Below are Poisson's ratio and density of 14 crystals of three elements. All values come from MACE-MPA-0 calculations run in MACE 0.3.16.

| crystal | structure | Poisson's ratio | density (g/cm³) |
|---|---|---|---|
| MnCoPd | P3m1 | 0.33 | 9.01 |
| NbWGe4 | P4/mmm | 0.22 | 9.82 |
| VGeO4 | Cmmm | 0.33 | 5.15 |
| CoCu2Ag | Cmmm | 0.34 | 9.12 |
| Al2Os6C | P4/mmm | 0.39 | 16.33 |
| NiPtSi | I-4m2 | 0.37 | 11.05 |
| TiAlRu2 | Heusler | 0.28 | 8.07 |
| Zr2InB | P6_3/mmc | 0.30 | 6.63 |
| Hf3Nb5N8 | Fmm2 | 0.28 | 10.44 |
| Ta2CoW | Heusler | 0.35 | 16.00 |
| ZrCrN2 | R-3m | 0.30 | 6.89 |
| Nb7NiSi8 | Pm | 0.35 | 6.47 |
| LuYO3 | Cm | 0.31 | 7.60 |
| Cr2AlSi | P6_3/mmc | 0.34 | 5.32 |

Of all entries, Al2Os6C has the highest Poisson's ratio at 0.39, while NbWGe4 has the lowest at 0.22. Knowing the density of a crystal here says little about its Poisson's ratio.